## Formation energy and density of states near the Fermi level computed for crystals of three elements

For this table I ran VASP with PBEsol on 10 crystals of three elements and took their formation energy and density of states near the Fermi level from the output. I added the mean atomic mass for comparison, but it comes straight from the formula rather than from the calculations.

```
crystal            formation energy (eV/atom)  mean atomic mass (u)  DOS within 0.2 eV of the Fermi level (states/eV per atom)
Co2Cu2Ag (C2/m)                          0.27                    71                                                       0.95
Lu3Si2F (P-4m2)                         -1.09                   100                                                       0.79
CaLaMg4 (F-43m)                         -0.11                    46                                                       0.65
V2InC (P6_3/mmc)                        -0.44                    57                                                       0.62
TaNbSe5 (Pm)                            -0.37                    96                                                       0.59
Ga4NiIr3 (Im-3m)                        -0.38                   114                                                       0.56
In2CuTe4 (I-4)                          -0.18                   115                                                       0.51
AgAu2Sb (P-6m2)                          0.06                   156                                                       0.44
Au6HgSn (R-3m)                           0.01                   188                                                       0.28
InPb4Te5 (I4/mmm)                       -0.34                   158                                                       0.16
```

As far as I can see, mean atomic mass tends to drop as density of states near the Fermi level rises in this set. Compare Co2Cu2Ag with CaLaMg4. The density of states near the Fermi level of Co2Cu2Ag is 0.95 states/eV per atom, that of CaLaMg4 0.65 states/eV per atom, but the mean atomic mass of Co2Cu2Ag, 71 u, is higher than that of CaLaMg4, 46 u. I see this again for Lu3Si2F against V2InC. The values of 0.79 states/eV per atom and 0.62 states/eV per atom make Lu3Si2F the one with the higher density of states near the Fermi level, whereas its mean atomic mass, at 100 u, is higher than the value for V2InC, 57 u. The spread in density of states near the Fermi level is set by Co2Cu2Ag, at 0.95 states/eV per atom, and InPb4Te5, at 0.16 states/eV per atom.